Computed minimum direct gap and electron affinity for a set of films that contain sulfur

Each row of the table is one of 13 films that contain sulfur, with its minimum direct gap and electron affinity as obtained from r2SCAN calculations in the unnamed code.

```
crystal	crystal structure	film	minimum direct gap (eV)	electron affinity (eV)
KYS2(11-20)	R-3m	6.1 Å	2.173	2.3
BaSrZn2S2O2(010)	Amm2	9.6 Å	2.444	2.4
LaHS(100)	P4/nmm	16.3 Å	0.863	3.0
Pb2SeS(110)	P4mm	12.3 Å	1.591	3.1
SnPb4Te2S3(010)	I4mm	12.5 Å	0.648	3.3
Ca6Zn4S5F10(11-20)	–	10 Å, Zn at the surface	3.075	3.7
SrSnS3(010)	Pnma	3.9 Å	3.046	3.8
MgHgS2(010)	Cm	6.2 Å	2.250	3.9
Cd5Se4S(100)	Imm2	6.5 Å	1.928	4.0
KBiS2(10-10)	R-3m	7.2 Å	0.322	4.2
SiS2(110)	I-42d	9.7 Å	2.836	4.2
PbSbS2Br(100)	C2/m	13.7 Å	1.219	4.3
SnSeS(110)	Imma	13.5 Å	0.769	5.3
```

In this table, the minimum direct gap and the electron affinity show no clear relation to each other. At 5.3 eV, the electron affinity of SnSeS(110) is the largest in this set, while KYS2(11-20) has the smallest electron affinity, 2.3 eV.